For 9 point defects in crystals that contain tin, density of states near the Fermi level and distance to the site's neighbours were calculated with PBEsol using VASP. The results are listed below.

<table>
<tr><th>crystal</th><th>crystal structure</th><th>defect</th><th>DOS within 0.4 eV of the Fermi level (states/eV per atom)</th><th>mean distance to neighbours (Å)</th></tr>
<tr><td>HfSnSe2S2</td><td>–</td><td>8.33% Cl, sheet</td><td>0.1</td><td>2.7832</td></tr>
<tr><td>GeSn</td><td>wurtzite</td><td>Ga-doped, cell of 36 atoms</td><td>0.1</td><td>2.4765</td></tr>
<tr><td>Ge7SnC4</td><td>P3m1</td><td>8.33% P</td><td>0.2</td><td>2.4805</td></tr>
<tr><td>Si4GeSn3</td><td>R3m</td><td>25% Al</td><td>0.2</td><td>2.6785</td></tr>
<tr><td>Sn4As3P</td><td>Pm-3m</td><td>Se-doped, cell of 32 atoms</td><td>0.4</td><td>2.8888</td></tr>
<tr><td>CuAuSn2</td><td>R3</td><td>Ga-doped, cell of 24 atoms</td><td>0.4</td><td>2.7749</td></tr>
<tr><td>Li4NiHg2Sn</td><td>R3m</td><td>Co-doped, cell of 32 atoms</td><td>0.4</td><td>2.6576</td></tr>
<tr><td>ScCo2Sn</td><td>Heusler</td><td>Ta-doped, cell of 32 atoms</td><td>0.5</td><td>2.5754</td></tr>
<tr><td>Fe3Sn</td><td>Fm-3m</td><td>In-doped, cell of 32 atoms</td><td>0.9</td><td>2.5735</td></tr>
</table>

At the top of the distance to the site's neighbours range is Se-doped Sn4As3P with 2.8888 Å. At the bottom is Ga-doped GeSn with 2.4765 Å. In this table, density of states near the Fermi level and distance to the site's neighbours show no clear relation.